**Table of band gaps for crystals with the zinc-blende structure**

The table lists the band gaps of 8 crystals with the zinc-blende structure, calculated with LDA in Elk. Before these calculations, the structures were relaxed with r2SCAN. Only the mean atomic mass is taken directly from the formula.

```
crystal  band gap (eV)  mean atomic mass (u)
GeSn             0.000                 95.67
HgSe             0.000                139.78
ZrC              0.416                 51.62
InAs             0.000                 94.87
AgBr             0.787                 93.89
GaAs             0.229                 72.32
TiC              0.364                 29.94
HfC              0.206                 95.25
```

The band gap follows no single direction in the series TiC 0.364 eV, ZrC 0.416 eV, HfC 0.206 eV, where one element moves down its group. The band gap and the mean atomic mass tend to move in opposite directions across the table. An exception is AgBr: its band gap is larger than that of TiC (0.787 eV against 0.364 eV), yet its mean atomic mass is higher (93.89 u against 29.94 u).

As is usual for LDA, the calculated band gaps tend to be smaller than measured ones.